### Calculated refractive indices at 589 nm with excitons for crystals that contain hafnium

I ran HSE06+BSE calculations in VASP for 13 crystals that contain hafnium, and the table collects the resulting refractive indices at 589 nm with excitons. The structures themselves come from an earlier relaxation with r2SCAN. Unlike the other values, the mean atomic mass comes straight from the chemical formula.

```
crystal             mean atomic mass (u)  refractive index at 589 nm, with excitons
HfO2 (Pnma)                         70.2                                      2.344
HfO2 (fluorite)                     70.2                                      2.355
HfO2 (Pbcn)                         70.2                                      2.089
Hf3SnO8 (Immm)                      65.2                                      2.078
Ba3HfSn2O9 (P-3m1)                  64.8                                      2.149
Hf3GeO8 (Immm)                      61.3                                      2.104
Sr6HfO8 (Fm-3m)                     55.5                                      1.910
HfGe2N4 (I-42d)                     54.3                                      2.620
HfGeO4 (Cmmm)                       52.5                                      2.076
HfSiSn2O8 (Cmmm)                    47.7                                      2.000
HfSiO4 (I4_1/amd)                   45.1                                      2.020
HfZnF6 (R-3)                        44.7                                      1.555
HfSi2SnO8 (Cmmm)                    40.1                                      1.959
```

I see a general tendency for the refractive index at 589 nm with excitons to be higher when the mean atomic mass is higher. It is a tendency, not a law. The rule does not hold for HfO2 (Pbcn) compared with HfGe2N4. Its mean atomic mass is higher (70.2 u versus 54.3 u), but its refractive index at 589 nm with excitons is lower (2.089 versus 2.620). On average, the refractive index at 589 nm with excitons is 2.267 for the 3 crystals that contain germanium and 2.046 for the rest. The highest refractive index at 589 nm with excitons in the table belongs to HfGe2N4, at 2.620, and the lowest to HfZnF6, at 1.555. The mean atomic mass barely separates HfSiO4 (45.1 u) from HfZnF6 (44.7 u). The refractive index at 589 nm with excitons does, at 2.020 against 1.555.